## Surface energy, ionisation energy and minimum direct gap for a set of films with (010) faces that contain oxygen

The following table summarises the surface energy, ionisation energy and minimum direct gap of 11 films with (010) faces that contain oxygen, each calculated with PBEsol as implemented in GPAW 26.7.0.

```
crystal         crystal structure    film  surface energy (J/m²)  ionisation energy (eV)  minimum direct gap (eV)
Mg3ZnO4(010)                 C2/m   7.5 Å                  2.126                   4.644                    1.375
TlSn2SbO6(010)               Amm2   8.6 Å                  0.646                   5.275                    1.723
Ba2LaSbO6(010)               C2/m   9.1 Å                  1.289                   5.072                    2.041
Ti2N2O(010)                Cmc2_1   9.0 Å                  1.421                   4.697                    2.142
BaHfAg2O4(010)               C2/m   6.8 Å                  0.436                   4.799                    2.181
HfO2(010)                P2_12_12  10.3 Å                  3.006                   4.242                    2.568
TaAlO4(010)                  Pbcn  16.9 Å                  1.415                   7.113                    3.277
ZrTiO4(010)                P2_1/m   7.2 Å                  0.760                   7.145                    3.390
ZrHfO4(010)                    Pc  10.1 Å                  1.886                   7.093                    3.496
CsSO2F(010)                  Pnma   9.5 Å                  0.161                   6.314                    4.038
LuTaO4(010)                  P2/c  16.2 Å                  0.729                   7.721                    4.168
```

Looking down the table, one sees that the ionisation energy mostly follows the minimum direct gap: crystals with a larger minimum direct gap usually have a higher ionisation energy. A comparison of HfO2(010) with TlSn2SbO6(010) runs against this tendency: HfO2(010) has a larger minimum direct gap (2.568 eV against 1.723 eV), and yet its ionisation energy, 4.242 eV, is lower than the 5.275 eV of TlSn2SbO6(010). Of all entries, LuTaO4(010) shows the largest minimum direct gap, at 4.168 eV, while Mg3ZnO4(010) shows the smallest minimum direct gap, at 1.375 eV.